Table of band gap and ionisation energy for sheets that contain tin

10 sheets that contain tin listed. Their band gap and ionisation energy were calculated with r2SCAN+rVV10, run in VASP 6.6.1. Crystal structures: relaxed with rev-vdW-DF2 first. The values here were calculated on those.

```
crystal           form  band gap (eV)  ionisation energy (eV)
SnSO4     single layer          4.803                   8.485
ZrSn2Se6      2 layers          0.488                   6.203
HfSnO3    single layer          3.967                   5.821
SnO       single layer          3.350                   5.755
GeSnPCl       2 layers          1.160                   5.749
MnSnP2S6      2 layers          1.569                   5.685
Sn2AsBr       2 layers          0.551                   5.260
Ge3SnSe4      2 layers          1.120                   4.830
Sn2PbO3       2 layers          1.653                   4.675
SnPbO2        2 layers          1.589                   4.391
```

Checked band gap against ionisation energy. No clear relation in this set. Mean band gap for the 5 crystals that contain oxygen: 3.072 eV. For the rest: 0.978 eV. SnSO4 has the largest band gap in the table, 4.803 eV. ZrSn2Se6 has the smallest, 0.488 eV.